Calculated density, volume per atom and formation energy for crystals of space group P-3m1

Listed below are the density, volume per atom and formation energy of 15 crystals of space group P-3m1. The values were calculated with GPAW at the PBE+D3(BJ) level. The values of the mean atomic mass are derived from the composition alone and are not results of the calculations.

```
crystal,density (g/cm³),volume per atom (Å³),mean atomic mass (u),formation energy (eV/atom)
Hf3Nb2Te10,8.3,26.71,133.2,-0.6419
Ta4MoS8,8.0,17.22,82.8,-1.1047
Mo2TeSe3,7.4,20.68,92.7,-0.5651
GaBiI,7.3,30.64,135.2,-0.2113
PtSn2Se6,7.1,23.45,100.7,-0.3668
ZrNbSe4,6.2,22.24,83.3,-1.0607
Nb2Se3S,6.1,20.53,75.8,-0.9350
WSnS4,6.1,19.51,71.8,-0.5046
GeSnSe4,6.0,23.41,84.5,-0.2522
Ti2TeSe3,5.9,21.47,76.7,-1.0130
TiSn3Se8,5.9,24.33,86.3,-0.5329
TiSn2Se6,5.9,23.90,84.3,-0.5888
Zr2Hf3S10,5.3,21.66,69.2,-1.6980
GaSbCl,5.1,24.56,75.6,-0.2018
V3Se2S4,4.8,17.00,48.8,-0.8874
```

Crystals with a higher mean atomic mass tend to show a larger volume per atom as well. An exception is provided by Mo2TeSe3 and GaSbCl: Mo2TeSe3 has the higher mean atomic mass (92.7 u against 75.6 u), yet its volume per atom is smaller (20.68 Å³ against 24.56 Å³). The largest volume per atom is found for GaBiI (30.64 Å³), the smallest for V3Se2S4 (17.00 Å³).